Below are calculated values of band gap and ionisation energy for 15 films that contain antimony. The calculations used r2SCAN+rVV10 in VASP 6.6.1. All calculations start from structures that had been relaxed with PBEsol.

| crystal | crystal structure | film | band gap (eV) | ionisation energy (eV) |
|---|---|---|---|---|
| Al3Sb2P(110) | – | 13 Å, P at the surface | 0.837 | 5.139 |
| Ga5Sb4As(010) | Cm | 8.5 Å | 0.841 | 4.820 |
| InSb(110) | – | 9 Å, Sb at the surface | 0.938 | 4.763 |
| Ca2SbCl(11-20) | P3m1 | 11.4 Å | 1.514 | 4.133 |
| GaInSb2(11-20) | P3m1 | 6.7 Å | 0.644 | 5.108 |
| AlIn2Sb2As(11-20) | P3m1 | 8.9 Å | 1.124 | 5.061 |
| GaInSbP(11-20) | P3m1 | 8.4 Å | 1.135 | 5.037 |
| Al2SbP(11-20) | R3m | 10.3 Å | 0.597 | 5.191 |
| ZnSnSb2(110) | I-42d | 8.9 Å | 0.163 | 4.698 |
| AlSb(110) | zinc blende | 17.4 Å | 0.833 | 5.077 |
| In2SbP(11-20) | P3m1 | 4.4 Å | 1.802 | 5.441 |
| K3Sb(0001) | P6_3/mmc | 21.4 Å | 0.759 | 2.429 |
| Sb4Te3Se3(110) | P-1 | 14.0 Å | 0.483 | 4.987 |
| Al2B3SbN6(11-20) | – | 9 Å, Sb at the surface | 3.408 | 5.178 |
| In2SbAs(110) | – | 9 Å, Sb at the surface | 0.891 | 4.679 |

Of all entries, In2SbP(11-20) shows the highest ionisation energy (5.441 eV). The lowest ionisation energy belongs to K3Sb(0001) (2.429 eV). These data show no clear trend of ionisation energy with band gap.